The table holds density of states near the Fermi level and lattice parameter a for 18 crystals of space group Pmmm that contain cobalt. The values come from PBEsol calculations run in VASP. The formula alone determines the mean atomic mass given in the table.

| crystal | DOS within 0.2 eV of the Fermi level (states/eV per atom) | mean atomic mass (u) | a (Å) |
|---|---|---|---|
| Al7Co | 0.360 | 30.98 | 2.809 |
| Lu2CoRhC2 | 0.529 | 89.30 | 3.554 |
| CoNiSiGe | 0.578 | 54.59 | 2.813 |
| TaAlCoRu | 0.630 | 91.98 | 3.060 |
| Fe2CoNi4Pt | 0.646 | 75.06 | 3.559 |
| TiAl4CoNi2 | 0.671 | 41.51 | 2.885 |
| Fe4Co4CO | 0.720 | 48.71 | 3.721 |
| NbAlCoNi | 0.776 | 59.38 | 2.769 |
| MnFeCoNi5 | 0.808 | 57.90 | 3.536 |
| FeCoCuPd | 0.820 | 71.19 | 3.492 |
| VCoSi2 | 0.833 | 41.51 | 3.211 |
| Ta2AlCo | 0.859 | 111.95 | 2.804 |
| NbCoNiRu | 0.893 | 77.90 | 3.656 |
| NbCoRhRu | 0.900 | 88.95 | 3.731 |
| TaCo2Mo | 0.905 | 98.69 | 2.692 |
| Fe2CoPd | 1.020 | 69.26 | 2.666 |
| CoNiPtW | 1.317 | 124.14 | 3.526 |
| Mn2CoNi | 1.367 | 56.88 | 2.453 |

The largest lattice parameter a in the table belongs to NbCoRhRu (3.731 Å), the smallest to Mn2CoNi (2.453 Å). In this table, density of states near the Fermi level and lattice parameter a show no clear relation. NbCoNiRu (density of states near the Fermi level 0.893 states/eV per atom) and TaCo2Mo (density of states near the Fermi level 0.905 states/eV per atom) are close in density of states near the Fermi level but differ clearly in lattice parameter a, 3.656 Å against 2.692 Å.